### Point defects in crystals that contain titanium: distance to the site's neighbours and change in volume per atom

We report calculated distance to the site's neighbours and change in volume per atom for 14 point defects in crystals that contain titanium. Calculations used LAK in VASP.

```json
[
  {"crystal": "TiRu", "crystal structure": "CsCl type", "defect": "25% W", "mean distance to neighbours (Å)": 2.6916, "change in volume (%)": -0.08},
  {"crystal": "HfTi5N6", "crystal structure": "P2/m", "defect": "20% W", "mean distance to neighbours (Å)": 2.1883, "change in volume (%)": 0.78},
  {"crystal": "Ti4C3N", "crystal structure": "Pm-3m", "defect": "F-doped, cell of 32 atoms", "mean distance to neighbours (Å)": 2.3282, "change in volume (%)": 1.28},
  {"crystal": "Ti2Sn", "crystal structure": "P6_3/mmc", "defect": "25% Sb", "mean distance to neighbours (Å)": 2.9607, "change in volume (%)": -0.37},
  {"crystal": "TiOsP", "crystal structure": "P-62m", "defect": "16.7% Nb", "mean distance to neighbours (Å)": 2.9203, "change in volume (%)": 0.92},
  {"crystal": "Ti3GeC2", "crystal structure": "P6_3/mmc", "defect": "16.7% Sn", "mean distance to neighbours (Å)": 2.9902, "change in volume (%)": 1.41},
  {"crystal": "Ti6Al16Ir7", "crystal structure": "Fm-3m", "defect": "Nb-doped, cell of 29 atoms", "mean distance to neighbours (Å)": 3.0676, "change in volume (%)": 0.04},
  {"crystal": "TiN", "crystal structure": "I4/mmm", "defect": "25% C, −0.75% biaxial strain in the (001) plane", "mean distance to neighbours (Å)": 2.0897, "change in volume (%)": 1.07},
  {"crystal": "Ti2O3", "crystal structure": "R-3c", "defect": "25% Zr", "mean distance to neighbours (Å)": 2.1645, "change in volume (%)": 6.09},
  {"crystal": "Ti2O", "crystal structure": "CdI2 type", "defect": "25% V", "mean distance to neighbours (Å)": 2.1218, "change in volume (%)": -3.38},
  {"crystal": "Ti", "crystal structure": "hcp", "defect": "5.56% Ga", "mean distance to neighbours (Å)": 2.8978, "change in volume (%)": -1.11},
  {"crystal": "Ti3Al", "crystal structure": "P6_3/mmc", "defect": "In-doped, cell of 24 atoms", "mean distance to neighbours (Å)": 2.9438, "change in volume (%)": 1.60},
  {"crystal": "ZrTiSi4", "crystal structure": "F222", "defect": "16.7% Hf", "mean distance to neighbours (Å)": 2.7632, "change in volume (%)": -0.46},
  {"crystal": "Sr3Ti2O7", "crystal structure": "I4/mmm", "defect": "7.14% N", "mean distance to neighbours (Å)": 2.0577, "change in volume (%)": 0.85}
]
```

No clear relation between distance to the site's neighbours and change in volume per atom is apparent in this set. The largest change in volume per atom is found for Ti2O3 with 25% Zr, the smallest change in volume per atom for Ti2O with 25% V.